Each row gives the calculated minimum direct gap and electron affinity for one of 17 films with (010) faces. The calculations used LDA, run in GPAW. Prior to the calculations, each structure was relaxed using PBEsol.

| crystal | crystal structure | film | minimum direct gap (eV) | electron affinity (eV) |
|---|---|---|---|---|
| GeSnO4(010) | Cmmm | 13.1 Å | 0.968 | 6.84 |
| Al3InAs4(010) | Cm | 6.1 Å | 0.382 | 5.03 |
| Ge2N2O(010) | Cmc2_1 | 5.8 Å | 1.693 | 4.87 |
| Al2GaP3(010) | Imm2 | 17.4 Å | 1.593 | 4.53 |
| In2SbAs(010) | Cm | 13.4 Å | 0.502 | 4.25 |
| AlBAsN(010) | Cm | 6.6 Å | 1.102 | 4.14 |
| Sn2Pb3Te3Se2(010) | Imm2 | 9.4 Å | 0.547 | 3.96 |
| Sc2AlIn3N6(010) | – | 10 Å, N at the surface | 0.415 | 3.88 |
| ZnBe2CdTe3Se(010) | Cm | 6.2 Å | 1.951 | 3.87 |
| Bi2Sb2Te3Se3(010) | C2/m | 4.2 Å | 1.236 | 3.44 |
| ZnBeTeS(010) | Cm | 7.7 Å | 2.616 | 3.42 |
| AgBiO2(010) | C2/m | 3.5 Å | 1.871 | 3.29 |
| ZrHfO4(010) | P2_1/m | 3.6 Å | 3.561 | 3.10 |
| K3S2Cl3O7(010) | – | 8 Å, S at the surface | 3.314 | 3.03 |
| CsGaSe3(010) | P2_1/c | 12.8 Å | 1.792 | 2.77 |
| HfO2(010) | P2_12_12 | 7.7 Å | 2.140 | 2.07 |
| SrF2(010) | Pnma | 3.8 Å | 6.935 | 1.89 |

SrF2(010) shows the largest minimum direct gap of the set, 6.935 eV, and Al3InAs4(010) the smallest, 0.382 eV. Where the minimum direct gap is larger, the electron affinity is mostly smaller.

An exception is Ge2N2O(010). With a larger minimum direct gap than Sc2AlIn3N6(010) (1.693 eV and 0.415 eV), it has the larger electron affinity (4.87 eV and 3.88 eV). ZnBeTeS(010) and CsGaSe3(010) form a further exception. Although ZnBeTeS(010) has a larger minimum direct gap (2.616 eV, compared with 1.792 eV for CsGaSe3(010)), its electron affinity is larger: 3.42 eV, compared with 2.77 eV. For the 3 entries that contain indium, the mean minimum direct gap comes to 0.433 eV. For the rest it is 2.237 eV.